### Crystals of space group P1: band gaps

Calculations with r2SCAN in GPAW 26.7.0 gave the band gaps shown here for 13 crystals of space group P1. The mean atomic mass is not a calculated result. It follows from the chemical formula.

| crystal | mean atomic mass (u) | band gap (eV) |
|---|---|---|
| Re2MoSe4 | 112.04 | 1.25 |
| ScTa2AlO8 | 46.82 | 3.61 |
| La9Pd4Pt2 | 137.74 | 0.00 |
| MgZnIn2Si2N6 | 38.29 | 2.25 |
| TaNb2W3 | 153.05 | 0.00 |
| Cu2HgSiTe3Se | 102.19 | 0.49 |
| Sr3CaIn2Pd4 | 95.83 | 0.00 |
| CdHg5S6 | 108.98 | 1.60 |
| Zr2HfTiO8 | 44.73 | 3.61 |
| Ta3NbO10 | 56.84 | 3.41 |
| Mg3Si2Ge2SnN8 | 31.57 | 2.19 |
| Zn4AsPH2O10 | 29.41 | 3.45 |
| MgZnCd2O4 | 47.31 | 0.95 |

For ScTa2AlO8 and MgZnCd2O4, the mean atomic mass is 46.82 u and 47.31 u respectively, nearly the same, whereas the band gap is 3.61 eV and 0.95 eV. A higher mean atomic mass mostly goes with a smaller band gap in this set. The tendency does not hold in every case. Compare Re2MoSe4 and Sr3CaIn2Pd4: the former has the higher mean atomic mass (112.04 u against 95.83 u), but its band gap is larger (1.25 eV against 0.00 eV). The 5 crystals that contain oxygen have a mean band gap of 3.01 eV, the remaining ones a mean of 0.97 eV.

Calculations of this kind do not show whether all of these crystals can be made. Some exist only on paper.